**Crystals that contain titanium and their calculated Fermi velocity and shear modulus**

The Fermi velocity and shear modulus of 15 crystals that contain titanium were calculated with PBE, using VASP 6.6.1, and are collected in the table.

```
crystal  structure  mean Fermi velocity (×10⁵ m/s)  shear modulus (GPa)
MgTi     CsCl type                           2.018                33.11
TiNbMo2    Heusler                           4.762                41.92
TiMo          Cmmm                           4.364                43.27
TiTaMo2    Heusler                           4.855                45.23
TiCo2Hg    Heusler                           2.780                47.14
TiZnNi2       Pmmm                           3.013                47.44
Ti2AlCu       Pmmm                           2.994                52.92
Ti2ZnPd       P4mm                           3.043                53.60
TiAs     rock salt                           4.319                61.22
TiNbSi2       Cmmm                           4.224                66.44
TiSiC2         R3m                           1.739                69.01
TiTaW2        Cmm2                           3.464                69.92
TiAl3       I4/mmm                           4.544                87.17
TiRu2Mo     P4/mmm                           4.240               103.64
Ti2CN       P4/mmm                           5.906               200.00
```

Sorting the crystals by shear modulus does not produce any clear ordering in Fermi velocity. With 200.00 GPa, Ti2CN shows the highest shear modulus of the crystals listed, whereas MgTi shows the lowest shear modulus, 33.11 GPa.